Computed electron affinity, ionisation energy and minimum direct gap for films that contain selenium

The table below lists the electron affinity, ionisation energy and minimum direct gap of 9 films that contain selenium, as calculated with PBE in VASP. All crystal structures had been relaxed with LDA before the present calculations were made.

| crystal | crystal structure | film | electron affinity (eV) | ionisation energy (eV) | minimum direct gap (eV) |
|---|---|---|---|---|---|
| SnPb2TeSe2(110) | I4/mmm | 9.2 Å | 3.676 | 3.9 | 0.3 |
| Ge2SnTe2Se(11-20) | P3m1 | 6.2 Å | 4.184 | 4.5 | 0.5 |
| Li2Bi2Se3S(100) | Imm2 | 14.0 Å | 4.019 | 4.8 | 0.8 |
| K2Se3(110) | Cmc2_1 | 17.9 Å | 3.351 | 4.2 | 0.9 |
| Pb2TeSe(11-20) | R-3m | 8.8 Å | 3.769 | 4.7 | 0.9 |
| Pb3TeSeS(11-20) | P3m1 | 8.6 Å | 3.586 | 4.6 | 1.1 |
| MgSnSeS(11-20) | R3m | 7.8 Å | 3.307 | 4.6 | 1.4 |
| CdHgSeS(11-20) | P3m1 | 4.2 Å | 3.777 | 5.6 | 1.9 |
| NaAlSeS(11-20) | R3m | 12.6 Å | 2.848 | 4.9 | 2.0 |

At 2.0 eV, the minimum direct gap of NaAlSeS(11-20) is the largest in this set. That of SnPb2TeSe2(110), at 0.3 eV, is the smallest. A tendency is apparent: where the ionisation energy is higher, the minimum direct gap is usually larger as well. This does not hold for Li2Bi2Se3S(100) and Pb3TeSeS(11-20). The ionisation energy is 4.8 eV for Li2Bi2Se3S(100) and 4.6 eV for Pb3TeSeS(11-20), whereas the minimum direct gap is 0.8 eV for Li2Bi2Se3S(100) and 1.1 eV for Pb3TeSeS(11-20), so that the minimum direct gap of Li2Bi2Se3S(100) is smaller. For the 5 crystals in the table that contain sulfur, the mean minimum direct gap amounts to 1.4 eV. The remaining crystals average 0.7 eV.